### Density and volume per atom of crystals of three elements

Calculations with PET-OMat-S in UPET give the density and volume per atom for the 11 crystals of three elements in the table below. The mean atomic mass is fixed by the composition, so it is given here without any calculation.

\begin{tabular}{lrrr}
\hline
crystal & density (g/cm³) & mean atomic mass (u) & volume per atom (Å³) \\
\hline
Ga3Sb2As (Imm2) & 5.25 & 87.9 & 27.828 \\
GaAgSe2 (Ama2) & 5.32 & 83.9 & 26.180 \\
MgZnSe2 (P-4m2) & 4.07 & 61.9 & 25.278 \\
HfCrSb2 (P-3m1) & 8.63 & 118.5 & 22.793 \\
EuIrGe3 (I4mm) & 9.21 & 112.4 & 20.262 \\
Ni4Ag5Sn3 (P3m1) & 9.53 & 94.2 & 16.412 \\
Ga5AsN4 (R3m) & 5.83 & 48.0 & 13.648 \\
Ga5In2N7 (I-4m2) & 6.22 & 48.3 & 12.905 \\
Fe2CoCu (P4/mmm) & 8.45 & 58.5 & 11.506 \\
Ti3WO8 (Cmmm) & 5.67 & 38.0 & 11.123 \\
Fe5GeB2 (I4/mcm) & 7.66 & 46.7 & 10.122 \\
\hline
\end{tabular}

The volume per atom is largest for Ga3Sb2As, at 27.828 Å³, and smallest for Fe5GeB2, at 10.122 Å³. If we compare two crystals, the one with the higher mean atomic mass will in most cases also have the larger volume per atom. One exception: HfCrSb2 has a higher mean atomic mass than Ga3Sb2As (118.5 u against 87.9 u), while its volume per atom is smaller (22.793 Å³ against 27.828 Å³).